This report covers 12 germanium-doped crystals that contain oxygen. Their distance to the site's neighbours, change in volume per atom and maximum gap near the Fermi level were obtained from r2SCAN+D3(BJ) calculations carried out with the unnamed code.

| crystal | crystal structure | defect | mean distance to neighbours (Å) | change in volume (%) | max. gap near the Fermi level (eV) |
|---|---|---|---|---|---|
| KNbO3 | Amm2 | Ge-doped, cell of 40 atoms | 1.9475 | -2.623 | 2.2 |
| LiNbO3 | R3c | Ge-doped, cell of 40 atoms | 1.9085 | -1.691 | 3.5 |
| Bi2O3 | P31c | Ge-doped, cell of 40 atoms | 1.8022 | -0.481 | 1.1 |
| LuVO4 | I4_1/a | Ge-doped, cell of 24 atoms | 1.7649 | 0.010 | 2.8 |
| LaGaSe2O | Pca2_1 | Ge-doped, cell of 40 atoms | 2.5105 | 0.258 | 0.9 |
| GaBiTeO6 | P312 | Ge-doped, cell of 54 atoms | 1.9009 | 0.704 | 2.7 |
| YGaO3 | P6_3cm | Ge-doped, cell of 30 atoms | 1.9305 | 0.922 | 3.3 |
| NaAlO2 | R-3m | Ge-doped, cell of 64 atoms | 2.0498 | 1.520 | 4.5 |
| YAlO3 | R32 | Ge-doped, cell of 40 atoms | 2.1123 | 1.602 | 2.1 |
| AsPO4 | Pnma | Ge-doped, cell of 48 atoms | 1.7458 | 1.988 | 4.4 |
| AlInO3 | P6_3/mmc | Ge-doped, cell of 30 atoms | 1.9174 | 2.099 | 2.5 |
| Ta2O5 | Cmmm | Ge-doped, cell of 28 atoms | 1.8981 | 3.164 | 1.8 |

The maximum gap near the Fermi level spans the range from 0.9 eV for Ge-doped LaGaSe2O to 4.5 eV for Ge-doped NaAlO2. We looked for a trend between the distance to the site's neighbours and the maximum gap near the Fermi level here and found none worth stating.